Listed below are 9 crystals of space group Fm-3m together with their formation energy, maximum atomic spin moment and volume per atom. The values come from PBE calculations performed in VASP 6.6.1. The mean atomic mass column follows from the formula of each crystal and is included for reference. The densities obtained with PBE are usually slightly too low, since the calculated volumes are usually slightly larger than measured.

| crystal | formation energy (eV/atom) | max. spin moment of an atom (μB) | mean atomic mass (u) | volume per atom (Å³) |
|---|---|---|---|---|
| Nb6Zn15Fe8 | 0.028 | 1.6 | 68.44 | 14.7 |
| Ga2Co21B6 | −0.200 | 1.7 | 49.72 | 9.8 |
| Sc6Fe16Ge7 | −0.310 | 1.4 | 57.64 | 13.7 |
| Ti6Ni16Si7 | −0.703 | 0.0 | 49.06 | 12.0 |
| Hf6Al16Co7 | −0.545 | 0.0 | 66.04 | 14.8 |
| Mn6Ni8Au8Si7 | −0.117 | 3.7 | 88.67 | 14.2 |
| Mn6Al16Co7 | −0.332 | 2.5 | 40.48 | 13.4 |
| Sc6Al16Ni7 | −0.606 | 0.0 | 38.36 | 15.3 |
| Ta6Fe16Si7 | −0.469 | 0.0 | 75.03 | 12.1 |

There is a general tendency for the formation energy to increase along with the maximum atomic spin moment, with some departures from it. One departure concerns Mn6Al16Co7 and Nb6Zn15Fe8. The maximum atomic spin moment is 2.5 μB for Mn6Al16Co7 and 1.6 μB for Nb6Zn15Fe8, while the formation energy is −0.332 eV/atom and 0.028 eV/atom respectively, so the formation energy of Mn6Al16Co7 is lower despite the larger maximum atomic spin moment.